## Results for crystals of two elements: band gaps

Collected below are the band gaps of 11 crystals of two elements, obtained from HSE06+D3(BJ) calculations carried out with the unnamed plane-wave code. Strictly speaking, the mean atomic mass is not an outcome of the calculations but a consequence of the composition given by the formula.

```
crystal              mean atomic mass (u)  band gap (eV)
BeO (wurtzite)                      12.51            9.9
SrF2 (fluorite)                     41.87            9.1
PbF2 (fluorite)                     81.73            5.7
NaBr (rock salt)                    51.45            5.6
HfO2 (fluorite)                     70.16            5.5
LiI (rock salt)                     66.92            5.3
Na2S (antifluorite)                 26.01            3.8
K2Te (antifluorite)                 68.60            3.1
Be2C (antifluorite)                 10.01            1.9
InN (wurtzite)                      64.41            0.8
InN (zinc blende)                   64.41            0.6
```

The mean atomic mass gives little indication of the band gap here. Averaged over the 3 crystals that have the fluorite structure, the band gap is 6.8 eV, whereas the others average 3.9 eV.